## Calculated density, formation energy and band gap for crystals of space group R3m that contain selenium

This table covers 8 crystals of space group R3m that contain selenium. Listed are density, formation energy and band gap, calculated at the PBE level with the unnamed plane-wave code. Band gaps calculated with PBE are usually smaller than measured ones.

```
crystal      density (g/cm³)  formation energy (eV/atom)  band gap (eV)
Mg4Se3S                2.930                      −1.292          2.572
Sn4Se3S5               4.667                      −0.359          0.647
CaMg2HgSe4             5.396                      −1.084          0.632
Zn4Cd3HgSe8            5.572                      −0.591          0.374
Cd5Te4Se               5.478                      −0.484          0.341
GdTlTeSe               7.153                      −1.235          0.247
HgCdSe2                6.473                      −0.419          0.000
Mn2Hg2SeS3             5.642                      −0.315          0.000
```

In most pairs of crystals, the one with the larger band gap has the lower density. GdTlTeSe and Mn2Hg2SeS3 run against this tendency. GdTlTeSe has the larger band gap, 0.247 eV against 0.000 eV, yet its density is higher: 7.153 g/cm³ against 5.642 g/cm³. The 3 crystals that contain sulfur have a mean density of 4.413 g/cm³. The others average 6.014 g/cm³.